Calculated defect formation energy, maximum shift of a host atom and outward shift of the neighbours for aluminium vacancies

Here are 12 aluminium vacancies. For each I give the defect formation energy, maximum shift of a host atom and outward shift of the neighbours as I calculated them at the PBEsol level with VASP.

| crystal | crystal structure | defect | defect formation energy (eV) | max. shift of a host atom (Å) | mean outward shift of neighbours (Å) |
|---|---|---|---|---|---|
| Al2InN3 | P3m1 | Al vacancy (site 4 of 4), cell of 47 atoms | 8.2 | 0.24 | 0.24 |
| GaAlN2 | P3m1 | Al vacancy (site 2 of 3), cell of 47 atoms | 9.1 | 0.27 | 0.23 |
| MgAl4CuO8 | F-43m | Al vacancy, cell of 27 atoms | 11.1 | 0.21 | 0.19 |
| Sc5Al3N8 | Cmm2 | Al vacancy (site 1 of 2), cell of 31 atoms | 8.0 | 0.18 | 0.15 |
| ScAlInN3 | P3m1 | Al vacancy, cell of 23 atoms | 7.5 | 0.17 | 0.14 |
| YAlPd | P-62m | Al vacancy, cell of 26 atoms | 2.0 | 0.24 | 0.02 |
| Al2S3 | R-3c | Al vacancy, cell of 29 atoms | 3.3 | 0.17 | 0.01 |
| Al4CuRu | I422 | Al vacancy, cell of 23 atoms | 1.8 | 0.20 | -0.02 |
| Al7Cu | C2/m | Al vacancy (site 4 of 4), cell of 23 atoms | 0.8 | 0.33 | -0.05 |
| Al4Cd | R-3m | Al vacancy (next to 9 Al and 3 Cd), cell of 34 atoms | 0.6 | 0.25 | -0.07 |
| AlBAs2 | I2_12_12_1 | Al vacancy (site 2 of 2), cell of 31 atoms | 2.2 | 0.30 | -0.17 |
| Hf2Al3Cu | Cm | Al vacancy (next to 2 Al and 1 Cu), cell of 35 atoms | 2.4 | 0.20 | -0.17 |

Where the defect formation energy is higher, the outward shift of the neighbours is mostly larger as well. One case that goes against this is the Al vacancy in Hf2Al3Cu and the Al vacancy in Al4CuRu: the Al vacancy in Hf2Al3Cu has the higher defect formation energy of the two (2.4 eV against 1.8 eV), yet its outward shift of the neighbours of -0.17 Å is smaller than the -0.02 Å of the Al vacancy in Al4CuRu.

The same happens with the Al vacancy in AlBAs2 and the Al vacancy in Al7Cu. The defect formation energy is 2.2 eV for the Al vacancy in AlBAs2 and 0.8 eV for the Al vacancy in Al7Cu, so the defect formation energy of the Al vacancy in AlBAs2 is higher, and still the outward shift of the neighbours of the Al vacancy in AlBAs2 (-0.17 Å) is smaller than that of the Al vacancy in Al7Cu (-0.05 Å). The Al vacancy in MgAl4CuO8 comes out on top in defect formation energy at 11.1 eV, while the Al vacancy in Al4Cd sits at the bottom with 0.6 eV.

These are neutral defects, with energies referred to the pure elements for the atoms added or removed.